Bulk modulus, maximum zone-centre phonon frequency without LO shift and minimum optical phonon frequency in a set of crystals of space group P-3m1

Calculations with MACE-MPA-0, run in MACE, provide the bulk modulus, maximum zone-centre phonon frequency without LO shift and minimum optical phonon frequency of the 11 crystals of space group P-3m1 listed below.

```
crystal     bulk modulus (GPa)  max. phonon at Γ, no LO shift (cm⁻¹)  min. optical phonon at Γ (cm⁻¹)
MgCu2SiSe4                45.0                                   326                             15.6
Sn3Se2S                   50.0                                   201                             24.0
Mn3CdTe4                  42.5                                   153                             38.1
PdPtTe2                  106.5                                   139                             38.3
TiTa2SiC2                185.1                                   579                             40.4
MnZnTe2                   48.3                                   143                             49.4
LaGa2BiO6                136.7                                   677                             61.7
Sc5InN6                  184.5                                   616                             82.5
In3Ir2                   118.9                                   168                             82.8
VWC2                     430.9                                   633                            148.3
CrFeP2                   147.3                                   339                            185.4
```

Among the crystals in the table, VWC2 has the highest bulk modulus, at 430.9 GPa, while Mn3CdTe4 has the lowest, at 42.5 GPa. A higher maximum zone-centre phonon frequency without LO shift is usually accompanied by a higher bulk modulus in this table.

Not every crystal fits. MgCu2SiSe4 has a higher maximum zone-centre phonon frequency without LO shift than PdPtTe2 (326 cm⁻¹ against 139 cm⁻¹), but a lower bulk modulus (45.0 GPa against 106.5 GPa). A further counterexample is provided by LaGa2BiO6 and TiTa2SiC2. Although the maximum zone-centre phonon frequency without LO shift of LaGa2BiO6 is higher (677 cm⁻¹ against 579 cm⁻¹), its bulk modulus is lower, at 136.7 GPa as opposed to 185.1 GPa for TiTa2SiC2.